### Table of formation energy, density of states near the Fermi level and density for crystals that contain zirconium

The formation energy, density of states near the Fermi level and density given here for 10 crystals that contain zirconium are calculated values, obtained with SCAN in GPAW 26.7.0.

| crystal | formation energy (eV/atom) | DOS within 0.2 eV of the Fermi level (states/eV per atom) | density (g/cm³) |
|---|---|---|---|
| ZrP (P6_3/mmc) | -1.56 | 0.29 | 5.459 |
| ZrB2 (P6/mmm) | -1.05 | 0.10 | 6.121 |
| ZrAlCu2 (Heusler) | -0.46 | 0.29 | 6.886 |
| ZrCdCu2 (Heusler) | -0.23 | 0.32 | 8.694 |
| ZrRu (CsCl type) | -0.82 | 0.24 | 9.289 |
| ZrHf (R-3m) | 0.07 | 1.41 | 9.988 |
| ZrHf (CsCl type) | 0.14 | 1.69 | 10.196 |
| ZrCu2Hg (Heusler) | -0.22 | 0.31 | 11.056 |
| LuZrHf2 (Pmm2) | 0.03 | 0.73 | 11.171 |
| ZrCu2Au (Heusler) | -0.38 | 0.46 | 11.478 |

A general tendency is observed for the density of states near the Fermi level and the formation energy to rise together. The tendency is not followed by ZrCu2Au and ZrCu2Hg. Although the density of states near the Fermi level of ZrCu2Au is higher (0.46 states/eV per atom against 0.31 states/eV per atom), its formation energy is lower than that of ZrCu2Hg (-0.38 eV/atom against -0.22 eV/atom). Crystals that contain hafnium, 3 in number, average 1.28 states/eV per atom in density of states near the Fermi level, while the remaining crystals average 0.29 states/eV per atom. Values of density of states near the Fermi level extend from 0.10 states/eV per atom, calculated for ZrB2, up to 1.69 states/eV per atom, calculated for ZrHf (CsCl type).